Table of maximum zone-centre phonon frequency without LO shift, minimum optical phonon frequency and elastic constant C13 for 15 crystals of space group I4/mmm. The calculations were done in VASP with PBEsol.

```
crystal   max. phonon at Γ, no LO shift (cm⁻¹)  min. optical phonon at Γ (cm⁻¹)  C13 (GPa)
NaFe2Sb2                                 277.1                            79.75         30
Hf2Hg                                    156.6                            89.50        117
SrFe2P2                                  434.1                           128.34         66
Li2GeN2                                  949.3                           167.09         37
La2ZnO4                                  657.8                           -35.41        110
NiIr2Si6                                 404.5                            93.52        174
CaFe2As2                                 333.9                           157.85         62
Nb2Mo3                                   257.9                           113.96        150
CsAuBr3                                  236.2                            33.44          4
CaCu2Si2                                 406.1                           106.57         75
Al2Co                                    466.0                           232.93        118
LaCo2Si2                                 388.1                           155.69        101
LaRu2As2                                 277.3                            98.05         86
FeCo4                                    299.3                           118.59        183
Mg2Sb                                    260.9                            62.85         37
```

Minimum optical phonon frequency and elastic constant C13 look unrelated in this set, at least as far as we can tell from the table. Mean elastic constant C13: 134 GPa for the 3 crystals that contain cobalt, 79 GPa for all others. Of all crystals in the table, FeCo4 has the highest elastic constant C13 (183 GPa) and CsAuBr3 the lowest elastic constant C13 (4 GPa). In the phonon table below, any negative frequency is an imaginary frequency. Where one shows up, the structure isn't stable as it is.